## Table of elastic constant C44 and minimum optical phonon frequency for crystals of two elements

For each of 14 crystals of two elements, the file records the elastic constant C44 and minimum optical phonon frequency as calculated with MACE-MPA-0 using MACE.

```
crystal     structure  C44 (GPa)  min. optical phonon at Γ (cm⁻¹)
TaAs           I4_1md     137.65                              112
V4Pd5          I4/mmm      93.46                               59
NbPt2          I4/mmm      92.91                              108
Ti5Ir3         P4/mmm      90.09                               62
AlW2         P4_2/mnm      82.33                               24
ThAl2          P6/mmm      78.85                              143
MoSn2          P6_422      48.34                               66
LaGa3      Cu3Au type      44.13                               19
MgAg             R-3m      23.72                              122
Au3Sn           Fm-3m      14.72                               63
CdS          wurtzite      12.79                               40
Hg3P2           Pn-3m      12.02                              −32
Pt2Ru3          P-3m1       8.01                              −55
Ti2Co    antifluorite       0.01                              201
```

Across these entries, elastic constant C44 does not follow minimum optical phonon frequency in any obvious way. Ti5Ir3 and Au3Sn have nearly the same minimum optical phonon frequency (62 cm⁻¹ and 63 cm⁻¹) but clearly different values of elastic constant C44 (90.09 GPa and 14.72 GPa). In the phonon frequency table, a negative entry stands for an imaginary frequency. Such a frequency means that the structure is unstable in the form given.